A table of distance to the site's neighbours and substitution energy for zinc-doped crystals

Below you will find 9 zinc-doped crystals, together with their distance to the site's neighbours and substitution energy. These numbers were calculated using Quantum ESPRESSO and PBEsol.

```
crystal	crystal structure	defect	mean distance to neighbours (Å)	substitution energy (eV)
AlN	rock salt	Zn-doped, cell of 32 atoms	2.10	4.527
LiNbO3	R-3	Zn-doped, cell of 40 atoms	2.14	3.012
AlInO3	R3c	Zn-doped, cell of 40 atoms	2.14	2.341
LiNbS3	R-3	Zn-doped, cell of 30 atoms	2.51	1.253
WSiGe	I4mm	Zn-doped, cell of 27 atoms	2.66	0.347
InAg3	Cu3Au type	Zn-doped, cell of 32 atoms	2.87	0.112
InCuSe2	I-42d	Zn-doped, cell of 32 atoms	2.46	0.016
Sc2CdS4	spinel	Zn-doped, cell of 28 atoms	2.36	-0.187
Pt	fcc	Zn-doped, cell of 27 atoms	2.74	-1.438
```

The highest substitution energy in this table is that of Zn-doped AlN, 4.527 eV, while the lowest is that of Zn-doped Pt, −1.438 eV. In most cases, a crystal whose distance to the site's neighbours is larger has a lower substitution energy. Not every pair follows this. The substitution energy of Zn-doped WSiGe (0.347 eV) is higher than that of Zn-doped Sc2CdS4 (−0.187 eV), even though Zn-doped WSiGe has a larger distance to the site's neighbours, 2.66 Å against 2.36 Å.

All defects here are neutral. Their energies refer to atoms exchanged with the pure elements.